# Outward shift of the neighbours, defect formation energy and maximum shift of a host atom calculated for point defects in crystals that contain nitrogen

Below are the calculated outward shift of the neighbours, defect formation energy and maximum shift of a host atom of 10 point defects in crystals that contain nitrogen. All values come from MACE-MPA-0+D3(BJ) calculations in MACE.

| crystal | crystal structure | defect | mean outward shift of neighbours (Å) | defect formation energy (eV) | max. shift of a host atom (Å) |
|---|---|---|---|---|---|
| AgCNO | Cmcm | N vacancy, cell of 31 atoms | -0.633 | -1.63 | 1.4 |
| SiGeN2O | Cm | O vacancy (next to 2 Si), cell of 29 atoms | -0.245 | 6.11 | 0.3 |
| Al3InN4 | P-43m | Al-on-In antisite, cell of 32 atoms | -0.202 | -3.24 | 0.2 |
| LiH2N | I-4 | Li vacancy (13-fold site), cell of 31 atoms | -0.068 | 2.21 | 0.5 |
| Zr2TiSnN4Cl4 | Fmm2 | Ti-on-Zr antisite, cell of 36 atoms | -0.057 | 0.59 | 0.2 |
| Mg4HfN4 | P-43m | Hf-on-Mg antisite (site 1 of 2), cell of 36 atoms | -0.035 | -0.26 | 0.1 |
| ScAlN2 | P4/mmm | Sc vacancy, cell of 31 atoms | 0.026 | 8.61 | 0.1 |
| AlB2PN2 | Cm | Al vacancy, cell of 35 atoms | 0.026 | 3.78 | 0.4 |
| YScAlN3 | P3m1 | Al vacancy, cell of 23 atoms | 0.143 | 7.19 | 0.2 |
| Al2GaN3 | Cm | Ga vacancy (site 1 of 2), cell of 35 atoms | 0.151 | 6.81 | 0.2 |

The highest defect formation energy belongs to the Sc vacancy in ScAlN2 (8.61 eV). The lowest belongs to the Al-on-In antisite in Al3InN4 (-3.24 eV). Crystals with a larger outward shift of the neighbours mostly have a higher defect formation energy as well. The Hf-on-Mg antisite in Mg4HfN4 and the O vacancy in SiGeN2O run against this tendency. The outward shift of the neighbours is -0.035 Å for the Hf-on-Mg antisite in Mg4HfN4 and -0.245 Å for the O vacancy in SiGeN2O, but the defect formation energy of the Hf-on-Mg antisite in Mg4HfN4, -0.26 eV, is lower than that of the O vacancy in SiGeN2O, 6.11 eV. All defects are treated as neutral. Their energies are given for atoms exchanged with the pure elements.